Each row of the table below is one of 8 films with (110) faces. The columns give the minimum direct gap and ionisation energy, which we calculated with PBE in SIESTA. We did not relax the structures in this step. They had already been relaxed with PBEsol.

| crystal | crystal structure | film | minimum direct gap (eV) | ionisation energy (eV) |
|---|---|---|---|---|
| Y2Sc2InN5(110) | I4mm | 9.4 Å | 0.872 | 3.2 |
| Sc3Ga2N5(110) | I4/mmm | 4.4 Å | 0.556 | 3.6 |
| NaLaS2(110) | I4_1/amd | 4.1 Å | 3.080 | 4.7 |
| Ge(110) | Ia-3 | 4.9 Å, H-capped | 1.646 | 4.8 |
| Mg2ZnCdO4(110) | P4mm | 4.4 Å | 2.073 | 4.9 |
| CdGeAs2(110) | I-42d | 8.4 Å | 0.837 | 4.9 |
| ZrHfO4(110) | I4_1/a | 7.1 Å | 3.594 | 5.7 |
| TiO2(110) | C2/m | 3.6 Å | 3.234 | 7.4 |

Of all the crystals, ZrHfO4(110) had the largest minimum direct gap (3.594 eV), while Sc3Ga2N5(110) had the smallest (0.556 eV). Next we compared the minimum direct gap with the ionisation energy. Crystals with a larger minimum direct gap mostly had a higher ionisation energy as well, though not in every case. The trend breaks for NaLaS2(110) and CdGeAs2(110). Although the minimum direct gap of NaLaS2(110) is larger (3.080 eV, compared with 0.837 eV for CdGeAs2(110)), the ionisation energy of NaLaS2(110) is lower (4.7 eV, compared with 4.9 eV).